**Crystals of three elements: minimum direct gap and c/a ratio**

We calculated the minimum direct gap and c/a ratio of 7 crystals of three elements with PBE, using the unnamed code, and list them in the table.

| crystal | structure | minimum direct gap (eV) | c/a |
|---|---|---|---|
| PbTiO3 | P4mm | 2.89 | 1.25 |
| SnTeO3 | R3c | 2.63 | 2.18 |
| ZnSiP2 | chalcopyrite | 1.36 | 1.95 |
| Ge2Sb2Te5 | P-3m1 | 0.58 | 4.11 |
| BiOF | P4/nmm | 3.15 | 1.64 |
| BaTiO3 | P4mm | 2.39 | 1.05 |
| LiNbSe2 | P6_3/mmc | 1.33 | 3.86 |

The c/a ratio and the minimum direct gap largely run against each other: a larger c/a ratio usually comes with a smaller minimum direct gap. BiOF and BaTiO3 provide a counterexample. The c/a ratio of BiOF is larger (1.64 against 1.05), but the minimum direct gap of BiOF is larger (3.15 eV against 2.39 eV). The largest c/a ratio belongs to Ge2Sb2Te5 (4.11) and the smallest to BaTiO3 (1.05).